The table below lists the mean nearest-neighbour distance and density of 7 crystals that contain oxygen, calculated with CHGNet 0.3.0 in the chgnet package. The mean atomic mass is not a result of the calculations. It follows directly from the formula.

```
crystal	structure	mean nearest-neighbour distance (Å)	density (g/cm³)	mean atomic mass (u)
SiGeO4	P321	1.6723	2.674	27.45
La2TiMnO6	P4/mmm	2.1224	6.286	47.66
SrZrHfSnO6	R3m	2.1358	6.412	57.20
ScPb2BiO6	P4/mmm	2.2305	8.522	76.43
Mg2CdCo3O6	P3m1	2.1554	5.765	36.15
Er2Si2O7	C2/m	1.7517	5.800	45.70
Li2TiMoO6	R3	1.9024	3.838	25.37
```

Of all entries, ScPb2BiO6 has the highest density (8.522 g/cm³), while SiGeO4 has the lowest (2.674 g/cm³). The density and the mean atomic mass broadly follow each other in this table: where one is higher, the other is mostly higher. Against the tendency, the mean atomic mass of Li2TiMoO6 is lower than that of SiGeO4 (25.37 u against 27.45 u), even though Li2TiMoO6 has the higher density (3.838 g/cm³ against 2.674 g/cm³). Density is the mean atomic mass divided by the volume per atom. The atoms of SiGeO4 are heavier than those of Li2TiMoO6, yet SiGeO4 is less dense, because its volume per atom of 17.045 Å³ is larger than the 10.977 Å³ of Li2TiMoO6.